### Band gap and effective electron mass of crystals of two elements

This table lists the band gap and effective electron mass of 16 crystals of two elements, calculated with GLLB-SC in GPAW 26.7.0. Structural relaxation was carried out separately, with PBE, before the properties were computed. Mean atomic masses are included for reference. They follow from the formula of each crystal.

```
crystal	mean atomic mass (u)	band gap (eV)	electron mass (mₑ)
HfO2 (P2_1/c)	70	6.939	1.62
ZrO2 (Pnma)	41	7.477	0.91
CaO (rock salt)	28	7.331	0.64
HgS (P3_221)	116	3.186	0.63
SiO2 (P3_221)	20	9.673	0.54
ZnF2 (Pbcn)	34	6.762	0.50
GeO2 (P3_221)	35	5.986	0.48
GeO2 (P3_121)	35	5.989	0.47
Zr3N4 (Fd-3m)	47	2.081	0.37
SiGe (zinc blende)	50	1.028	0.27
SnO2 (P4_2/mnm)	50	2.594	0.23
B6Sb (R-3m)	27	2.878	0.22
Ge3N4 (Fd-3m)	39	2.971	0.18
GaN (P6_3/mmc)	42	2.164	0.17
Sn3N4 (Fd-3m)	59	1.019	0.10
SnC (P6_3mc)	65	1.074	0.07
```

Of the crystals listed, HfO2 has the largest effective electron mass (1.62 mₑ) and SnC the smallest (0.07 mₑ). Crystals with a larger band gap tend to have a larger effective electron mass as well, although the relation is not strict. Ge3N4 and Zr3N4 run against the tendency: with a band gap of 2.971 eV against 2.081 eV, Ge3N4 has the larger band gap, whereas its effective electron mass, 0.18 mₑ against 0.37 mₑ, is smaller. Another exception is found for SiO2 and HfO2. Of the two, SiO2 has the larger band gap, at 9.673 eV against 6.939 eV, while its effective electron mass (0.54 mₑ) is smaller than that of HfO2 (1.62 mₑ). Of the crystals listed, 7 contain oxygen. Their mean effective electron mass is 0.70 mₑ, against 0.28 mₑ for the remainder.